The table below lists the density, Drude plasma energy, electron mean free path at 300 K and lattice parameter c of 16 crystals of space group Pmm2, calculated with r2SCAN in the unnamed code.

| crystal | density (g/cm³) | Drude plasma energy (eV) | electron mean free path at 300 K (nm) | c (Å) |
|---|---|---|---|---|
| AgPtMo2 | 13.21 | 4.7 | 6 | 5.04 |
| Ni2SiGe | 7.45 | 5.3 | 14 | 4.73 |
| NiPtMo2 | 13.09 | 5.0 | 5 | 4.83 |
| TiNbN2 | 6.81 | 3.9 | 3 | 5.07 |
| InAu3 | 15.66 | 7.7 | 8 | 4.78 |
| NiIrSi2 | 10.22 | 4.8 | 8 | 4.94 |
| Au3Pd | 17.16 | 6.8 | 33 | 4.90 |
| TiTaCN | 9.84 | 3.8 | 2 | 5.18 |
| NiPdSi2 | 7.18 | 5.3 | 11 | 4.89 |
| AgAu3 | 16.57 | 8.4 | 26 | 5.01 |
| PtRhMo2 | 13.76 | 6.1 | 9 | 4.88 |
| WMoC2 | 12.15 | 3.6 | 22 | 5.04 |
| HfNbN2 | 10.94 | 4.1 | 3 | 5.22 |
| CuAu3 | 16.71 | 8.5 | 18 | 4.79 |
| TaNbCN | 11.18 | 4.6 | 4 | 5.18 |
| CuPtMo2 | 12.94 | 4.8 | 6 | 4.88 |

In most cases, the crystals with the higher Drude plasma energy showed the smaller lattice parameter c. Comparing AgAu3 with NiPtMo2 gave an exception. AgAu3 had a higher Drude plasma energy, 8.4 eV against 5.0 eV, and still a lattice parameter c that was larger, 5.01 Å against 4.83 Å. Taking only the 4 crystals that contain gold gave a mean Drude plasma energy of 7.8 eV. The other crystals averaged 4.7 eV. The Drude plasma energy was highest for CuAu3 (8.5 eV) and lowest for WMoC2 (3.6 eV).